**Calculated density, mean nearest-neighbour distance and minimum direct gap of crystals of two elements**

Listed here are the density, mean nearest-neighbour distance and minimum direct gap of 14 crystals of two elements, as obtained from PBEsol+U calculations run in VASP 6.6.1. The mean atomic mass is given by the formula of each crystal and was not computed.

```
crystal            density (g/cm³)  mean nearest-neighbour distance (Å)  minimum direct gap (eV)  mean atomic mass (u)
MgO (wurtzite)                 2.8                                1.974                      3.4                 20.15
MgO (rock salt)                3.6                                2.105                      4.7                 20.15
LiCl (wurtzite)                1.7                                2.358                      5.8                 21.20
TiO2 (I4_1/amd)                3.8                                1.950                      2.8                 26.62
MgS (wurtzite)                 2.1                                2.444                      3.3                 28.18
GeO2 (Fd-3m)                   2.7                                1.741                      2.4                 34.88
ZnO (wurtzite)                 6.0                                1.934                      1.5                 40.69
ZrO2 (fluorite)                6.3                                2.194                      3.8                 41.07
CuCl (wurtzite)                4.4                                2.292                      2.0                 49.50
SnO2 (P4_2/mnm)                6.8                                2.067                      0.9                 50.24
HfO2 (fluorite)               11.1                                2.174                      3.7                 70.16
AgCl (wurtzite)                4.7                                2.541                      1.0                 71.66
CdS (wurtzite)                 4.8                                2.526                      1.1                 72.23
CuI (zinc blende)              6.0                                2.583                      1.9                 95.22
```

As a rule, the minimum direct gap is smaller where the mean atomic mass is higher, though the rule is not strict. The tendency does not hold for ZrO2 and TiO2. With 41.07 u against 26.62 u, ZrO2 has the higher mean atomic mass, but with 3.8 eV against 2.8 eV, its minimum direct gap is larger. Another such case is HfO2 compared with GeO2. The mean atomic mass of HfO2, 70.16 u, is higher than the 34.88 u found for GeO2, yet the minimum direct gap of HfO2 (3.7 eV) is larger than that of GeO2 (2.4 eV). Of the crystals in the table, LiCl has the largest minimum direct gap (5.8 eV) and SnO2 the smallest (0.9 eV). ZnO and ZrO2 have nearly the same mean atomic mass (40.69 u and 41.07 u) but clearly different minimum direct gap (1.5 eV and 3.8 eV).